**Calculated band gap on the k-point mesh and formation energy, crystals that contain oxygen**

Calculations with PBE+U in VASP gave the band gap on the k-point mesh and formation energy of 12 crystals that contain oxygen, which are listed in the table. Zero stands for any gap under 0.1 eV. Unlike the other columns, the mean atomic mass came directly from the formula of each crystal.

```
crystal       structure  gap on the k-point mesh (eV)  formation energy (eV/atom)  mean atomic mass (u)
Eu2ZrHfO6         Fm-3m                          2.13                       -3.70                 66.96
Tb2MnSbO7          Imma                          0.33                       -2.95                 55.14
MnPb2Sb6O18         R3m                          1.88                       -1.80                 55.11
Mn2AgBiO6          Cmmm                          0.00                       -1.44                 52.27
LaV2BiO7           Imma                          0.63                       -2.64                 51.07
Cs2Fe2As2O7        Imm2                          2.79                       -1.83                 49.18
Sr2LuMn3O7         Pmmm                          0.00                       -2.67                 48.23
Ba3Sr3Cr5O15         P1                          0.90                       -2.67                 45.19
LiFeSnO4           Imma                          1.87                       -2.02                 35.07
NaV2SbO6           P4mm                          2.21                       -2.27                 34.26
VMnNiO4            Cmcm                          1.15                       -1.82                 32.65
Mn4CrO8            C2/m                          0.00                       -1.99                 30.75
```

Although Cs2Fe2As2O7 and Sr2LuMn3O7 were close in mean atomic mass, at 49.18 u and 48.23 u, their band gaps on the k-point mesh of 2.79 eV and 0.00 eV were clearly apart. Knowing the mean atomic mass of a crystal here gave no clear indication of its band gap on the k-point mesh. The mean band gap on the k-point mesh was 0.56 eV for the 6 crystals that contain manganese and 1.75 eV for the rest.